**Minimum optical phonon frequency, lattice parameter a and maximum zone-centre phonon frequency without LO shift of crystals of space group I-42d that contain selenium**

Below are minimum optical phonon frequency, lattice parameter a and maximum zone-centre phonon frequency without LO shift of 7 crystals of space group I-42d that contain selenium. None of the values is measured. They were computed in CP2K with LDA. The mean atomic mass column needs no calculation. The formula alone fixes it.

\begin{tabular}{lrrrr}
\hline
crystal & min. optical phonon at Γ (cm⁻¹) & mean atomic mass (u) & a (Å) & max. phonon at Γ, no LO shift (cm⁻¹) \\
\hline
TlAgSe2 & 28.6 & 117.5 & 6.050 & 187.79 \\
InAgSe2 & 27.9 & 95.2 & 6.011 & 211.39 \\
Zn2TeSe & 62.5 & 84.3 & 5.807 & 225.00 \\
InCuSe2 & 58.0 & 84.1 & 5.731 & 220.40 \\
Al2GeSe & 84.3 & 51.4 & 5.666 & 391.61 \\
GaCuSe2 & 68.0 & 72.8 & 5.539 & 252.45 \\
AlCuSe2 & 67.7 & 62.1 & 5.521 & 366.45 \\
\hline
\end{tabular}

The mean atomic mass and the lattice parameter a tend to rise together. Crystals with a higher mean atomic mass mostly have a larger lattice parameter a. The trend fails for GaCuSe2 and Al2GeSe. By mean atomic mass, GaCuSe2 is ahead: 72.8 u against 51.4 u. By lattice parameter a, the result is smaller for GaCuSe2: 5.539 Å against 5.666 Å. Split the table by whether the crystals contain copper. The 3 that do average 5.597 Å in lattice parameter a. The rest average 5.883 Å. Take AlCuSe2 5.521 Å, GaCuSe2 5.539 Å, InCuSe2 5.731 Å. Only one element differs, each a row further down the same group. The lattice parameter a grows at every step.